### Calculated minimum direct gaps of crystals that contain germanium

Runs with rSCAN in VASP give the minimum direct gaps of 13 crystals that contain germanium shown below. The geometries are those relaxed beforehand with PBE. Unlike the other values, the mean atomic mass follows directly from the formula.

| crystal | minimum direct gap (eV) | mean atomic mass (u) |
|---|---|---|
| Si2GeO6 (C2) | 5.403 | 25.0 |
| ZrHfGe2O8 (I-4) | 4.558 | 45.2 |
| Si2GeN4 (P2_1/m) | 4.160 | 26.4 |
| SiGeO4 (Cmmm) | 3.386 | 27.5 |
| Si4GeSnN8 (R3m) | 2.705 | 29.7 |
| ZrSiGe3SnN8 (Pm) | 1.796 | 40.6 |
| MgGe2PbN4 (Cm) | 1.772 | 54.1 |
| Si4GePbN8 (R3m) | 1.419 | 36.0 |
| GeSn3O8 (Cmmm) | 1.237 | 46.4 |
| GeSn3O8 (Pmmm) | 1.102 | 46.4 |
| Si5Ge2 (Imma) | 0.599 | 40.8 |
| GeSnTeS (Cm) | 0.568 | 87.8 |
| SiGe3 (P3m1) | 0.412 | 61.5 |

At the top in minimum direct gap stands Si2GeO6 with 5.403 eV, at the bottom SiGe3 with 0.412 eV. As a rule, where the mean atomic mass is higher, the minimum direct gap is smaller. Exceptions exist, among them MgGe2PbN4 and Si5Ge2. The mean atomic mass of MgGe2PbN4 is higher (54.1 u versus 40.8 u), while its minimum direct gap is larger (1.772 eV versus 0.599 eV). Compare also ZrHfGe2O8 with Si4GeSnN8: the higher mean atomic mass belongs to ZrHfGe2O8 at 45.2 u, against 29.7 u for Si4GeSnN8, yet ZrHfGe2O8 has the larger minimum direct gap, 4.558 eV against 2.705 eV. Averaged over the 5 crystals that contain oxygen, the minimum direct gap is 3.137 eV. The others average 1.679 eV.